The minimum optical phonon frequency and bulk modulus tabulated here were calculated for 10 crystals that contain aluminium. The calculations used PET-OMat-S+D3(BJ) and were run in UPET 0.3.1.

| crystal | structure | min. optical phonon at Γ (cm⁻¹) | bulk modulus (GPa) |
|---|---|---|---|
| AlGa4N5 | Cm | 156.57 | 180 |
| ScAlGa2N4 | Pm | 140.07 | 169 |
| AlGaIn4Sb6 | Cm | 26.15 | 45 |
| Al3Ga2InP6 | Pm | 59.04 | 81 |
| AlGa2BAs4 | Pm | 47.81 | 78 |
| Sc2AlIn2N5 | Cm | 123.48 | 196 |
| AlGa7As6P2 | R3 | 70.29 | 69 |
| AlGa4As5 | Cm | 64.69 | 68 |
| Al8Se5S3 | P3m1 | 16.05 | 31 |
| AlN | wurtzite | 229.49 | 196 |

Taken as a whole, the table suggests that a higher bulk modulus usually accompanies a higher minimum optical phonon frequency. An exception is AlGa7As6P2 compared with Al3Ga2InP6: although the minimum optical phonon frequency of AlGa7As6P2 is higher (70.29 cm⁻¹ against 59.04 cm⁻¹), its bulk modulus is lower (69 GPa against 81 GPa). The comparison of AlGa4As5 with AlGa2BAs4 gives a further counter-example. The minimum optical phonon frequency of AlGa4As5 is higher (64.69 cm⁻¹ versus 47.81 cm⁻¹), yet its bulk modulus is lower, at 68 GPa as opposed to 78 GPa. Averaged over the 4 crystals that contain nitrogen, the bulk modulus is 185 GPa. For the remaining crystals the average is 62 GPa.